# Maximum atomic spin moment and gap between filled and empty levels of point defects in crystals that contain oxygen

The values in this table were calculated, not taken from elsewhere: maximum atomic spin moment and gap between filled and empty levels for 15 point defects in crystals that contain oxygen, from PBEsol runs in SIESTA. All structures had been relaxed with HSE06 first, and the calculations here were done on those.

```
crystal	crystal structure	defect	max. spin moment of an atom (μB)	gap between filled and empty levels (eV)
MgTa2O6	P4_2/mnm	P-doped, cell of 36 atoms	0.7	0.67
Ba2LaRuO6	R-3	S-doped, cell of 30 atoms	1.9	0.00
CaTa4O11	P6_322	Zr-doped, cell of 32 atoms	0.4	0.39
Ta2O5	Pmmn	25% Cr	1.0	0.59
LiNbO3	R3c	Se-doped, cell of 40 atoms	0.2	0.00
LiLa2FeO6	R-3	16.7% S	2.4	0.46
Sr3MoO6	P2_1/c	P-doped, cell of 40 atoms	0.6	0.02
AlWO4	C2/m	B-doped, cell of 36 atoms	0.6	0.07
La2MgHfO6	P2_1/c	8.33% N	0.6	0.28
SrLu2O4	Cmcm	In-doped, cell of 28 atoms	0.4	0.00
Ta2VO6	P4_2/mnm	S-doped, cell of 36 atoms	2.5	0.05
Li2O	Pnma	Cd-doped, cell of 48 atoms	0.3	0.04
TiO2	rutile	Mo-doped, cell of 48 atoms	1.2	0.00
Y2O3	Ia-3	far pair of Au dopants, cell of 40 atoms	0.8	0.12
Ca2PtO4	Pbam	F-doped, cell of 28 atoms	0.5	0.19
```

Taking only the 4 crystals that contain tantalum, I got a mean gap between filled and empty levels of 0.42 eV. The others gave a mean of 0.11 eV. There was no clear trend between the gap between filled and empty levels and the maximum atomic spin moment in this set.